### Mean nearest-neighbour distance and formation energy in a set of crystals of space group C2/m

Listed here are 11 crystals of space group C2/m with their mean nearest-neighbour distance and formation energy, calculated at the r2SCAN level using VASP.

| crystal | mean nearest-neighbour distance (Å) | formation energy (eV/atom) |
|---|---|---|
| SiGeSn2 | 2.54 | 0.12 |
| Mg2Ge3 | 2.86 | 0.09 |
| Ge8Te3Se2S3 | 2.64 | −0.07 |
| Mn3CrCo4Ge4 | 2.45 | −0.17 |
| W5Se8 | 2.51 | −0.31 |
| NaPSe2 | 2.44 | −0.58 |
| CaAs3 | 2.58 | −0.68 |
| ZrHf2C3 | 2.32 | −1.14 |
| Sc5In2N7 | 2.24 | −1.54 |
| ZrHf2TiO2 | 2.27 | −1.91 |
| Sr2ZrHfO6 | 2.16 | −3.69 |

A larger mean nearest-neighbour distance usually goes together with a higher formation energy in this table. The tendency does not hold for CaAs3 and Mn3CrCo4Ge4. The mean nearest-neighbour distance is 2.58 Å for CaAs3 and 2.45 Å for Mn3CrCo4Ge4, so it is larger for CaAs3, whereas the formation energy of CaAs3 (−0.68 eV/atom) is lower than that of Mn3CrCo4Ge4 (−0.17 eV/atom). At 0.12 eV/atom, the formation energy of SiGeSn2 is the highest in the set. The lowest formation energy belongs to Sr2ZrHfO6, with −3.69 eV/atom.